Gap between filled and empty levels, defect formation energy and maximum shift of a host atom, point defects in crystals that contain oxygen

Listed below are 6 point defects in crystals that contain oxygen. Their gap between filled and empty levels, defect formation energy and maximum shift of a host atom were calculated in Quantum ESPRESSO with PBEsol.

```
crystal    crystal structure                                     defect  gap between filled and empty levels (eV)  defect formation energy (eV)  max. shift of a host atom (Å)
MgZnO2                 P-6m2           F interstitial, cell of 33 atoms                                     0.000                         −0.48                          0.154
ZnCdO2                   R3m               Cd vacancy, cell of 27 atoms                                     0.000                          4.62                          0.162
SrTiO3      cubic perovskite               Ti vacancy, cell of 34 atoms                                     0.000                         15.47                          0.206
SiO2                   I-4m2  O vacancy (site 1 of 3), cell of 29 atoms                                     4.941                          5.71                          0.253
Li2O            antifluorite           O interstitial, cell of 49 atoms                                     4.041                          6.81                          0.721
ZrTiPb2O6               Pmm2          Ti interstitial, cell of 31 atoms                                     0.223                          1.34                          0.870
```

Gap between filled and empty levels and maximum shift of a host atom tend to rise together in this table. For the O vacancy in SiO2 the gap between filled and empty levels is larger than for the Ti interstitial in ZrTiPb2O6 (4.941 eV, 0.223 eV), but the maximum shift of a host atom is smaller (0.253 Å, 0.870 Å).

The defects are neutral, and their energies refer to atoms exchanged with the pure elements.